Calculated defect formation energy and gap between filled and empty levels across point defects in crystals that contain selenium

Listed below are 11 point defects in crystals that contain selenium with their defect formation energy and gap between filled and empty levels, all calculated with PBE+D3(BJ) in GPAW.

| crystal | crystal structure | defect | defect formation energy (eV) | gap between filled and empty levels (eV) |
|---|---|---|---|---|
| WMo3Se2S6 | P3m1 | Mo vacancy (site 2 of 3), cell of 35 atoms | 5.76 | 0.00 |
| Mo4Se3S5 | P3m1 | Se-on-Mo antisite (site 4 of 4), cell of 36 atoms | 5.52 | 0.00 |
| WMoSeS3 | P3m1 | S vacancy (site 1 of 3), cell of 23 atoms | 3.56 | 0.56 |
| Mo2TeSe3 | P3m1 | Te vacancy, cell of 23 atoms | 2.37 | 0.18 |
| Ga4TeSe3 | P3m1 | H interstitial, cell of 33 atoms | 1.65 | 0.00 |
| GaSe | P-6m2 | Ga vacancy (site 2 of 2), cell of 31 atoms | 1.56 | 0.00 |
| ZrHf3Se2S6 | Cm | Se-on-S antisite (site 4 of 6), cell of 24 atoms | 0.55 | 0.37 |
| ZnSnSe2 | R3m | Sn interstitial, cell of 29 atoms | 0.48 | 0.49 |
| Ga2SeS | P-3m1 | S interstitial, cell of 33 atoms | 0.23 | 1.03 |
| WSe2 | P6_3/mmc | O interstitial, cell of 25 atoms | -0.07 | 0.77 |
| HfSeS | P3m1 | S-on-Se antisite, +1% biaxial strain in the (0001) plane, cell of 27 atoms | -0.52 | 0.73 |

Crystals with a higher defect formation energy mostly have a smaller gap between filled and empty levels, though there are exceptions. Consider the S vacancy in WMoSeS3 and the Ga vacancy in GaSe. Although the defect formation energy of the S vacancy in WMoSeS3 is higher (3.56 eV against 1.56 eV), its gap between filled and empty levels is larger: 0.56 eV against 0.00 eV. The S interstitial in Ga2SeS is another exception: its defect formation energy is higher than that of the S-on-Se antisite in HfSeS (0.23 eV vs. -0.52 eV), yet its gap between filled and empty levels is larger (1.03 eV vs. 0.73 eV).